Values of net spin moment per atom, density of states near the Fermi level and degree of spin polarisation near the Fermi level for crystals of three elements

For 12 crystals of three elements, the table gives the net spin moment per atom, density of states near the Fermi level and degree of spin polarisation near the Fermi level as calculated with revPBE in VASP 6.6.1. All structures used here had previously been relaxed with PBE. The mean atomic mass is not a result of the calculations but follows from the formula.

```
crystal           mean atomic mass (u)  net moment per atom (μB)  DOS within 0.2 eV of the Fermi level (states/eV per atom)  degree of spin polarisation (%)
NbCrO4 (Cmmm)                       35                     0.500                                                      0.150                             94.8
MnCoPd2 (Pmmm)                      82                     1.599                                                      0.832                             64.8
Fe2CoCu (Pmmm)                      59                     1.693                                                      0.882                             61.2
CoPdB (Fmmm)                        59                     0.355                                                      0.881                             49.5
CoNiB (Fmmm)                        43                     0.238                                                      0.851                             26.9
FeCoB (Fmmm)                        42                     1.012                                                      0.750                             26.2
CoRuB (Fmmm)                        57                     0.510                                                      0.931                             25.6
MnGa2Mo (P2_1/m)                    73                     0.616                                                      0.594                              9.8
Ti6GaPb (Pm-3)                      71                     0.046                                                      1.434                              6.2
MnCoB (Fmmm)                        42                     0.786                                                      0.800                              3.2
MnMoSi2 (P2_1)                      52                     0.463                                                      0.752                              1.9
MnMoGe2 (P2_1)                      74                     0.639                                                      0.563                              1.0
```

The net spin moment per atom does not follow the density of states near the Fermi level in any clear way here. Of the crystals listed, Fe2CoCu has the largest net spin moment per atom, at 1.693 μB, and Ti6GaPb the smallest net spin moment per atom, at 0.046 μB. The density of states near the Fermi level hardly separates Fe2CoCu from CoPdB, at 0.882 states/eV per atom and 0.881 states/eV per atom, while the net spin moment per atom does, at 1.693 μB and 0.355 μB.